The table lists the mean nearest-neighbour distance and surface energy of 8 films that contain titanium. All values were calculated with SevenNet-l3i5+D3(BJ) in SevenNet 0.13.0.

| crystal | crystal structure | film | mean nearest-neighbour distance (Å) | surface energy (J/m²) |
|---|---|---|---|---|
| MgTi2O5(001) | Cmcm | 4.9 Å | 1.821 | 1.4 |
| TiO2(110) | I4_1/amd | 6.7 Å | 1.851 | 1.5 |
| HfTiO4(001) | P2_1 | 5.1 Å | 1.881 | 2.5 |
| MgTiO3(001) | C2/m | 6.4 Å | 1.914 | 0.9 |
| MgHfTiO5(100) | C2/m | 10.0 Å | 1.915 | 1.6 |
| Ti2GeSnO8(010) | Immm | 9.8 Å | 1.915 | 1.3 |
| Ca2Ti2MnO8(110) | C2/m | 10.4 Å | 1.937 | 1.1 |
| ZrTiO4(100) | P2_1 | 9.9 Å | 1.956 | 1.5 |

Compare the mean nearest-neighbour distance with the surface energy. No clear pattern appears. A similar mean nearest-neighbour distance does not mean a similar surface energy. MgTiO3(001) and MgHfTiO5(100) show this. Their mean nearest-neighbour distances are 1.914 Å and 1.915 Å, their surface energies 0.9 J/m² and 1.6 J/m².